# Computed band gaps across crystals with the wurtzite structure

Below are 11 crystals with the wurtzite structure with their band gaps, as calculated using SIESTA 5.4.2 with PBEsol. Before these calculations, all structures were relaxed using r2SCAN. Mean atomic mass in the table comes from the chemical formula, not from the calculations.

```
crystal  mean atomic mass (u)  band gap (eV)
PtSi                    111.6           0.00
GeSn                     95.7           0.00
InAs                     94.9           0.00
ZnSe                     72.2           1.45
InN                      64.4           0.00
NbN                      53.5           0.00
SiGe                     50.4           0.45
CuCl                     49.5           0.97
ZnS                      48.7           2.39
BP                       20.9           0.93
SiC                      20.0           2.12
```

By and large, mean atomic mass decreases as band gap increases across these crystals. Compare ZnSe with SiGe. The band gap of ZnSe is larger (1.45 eV against 0.45 eV), yet its mean atomic mass (72.2 u) is higher than that of SiGe (50.4 u).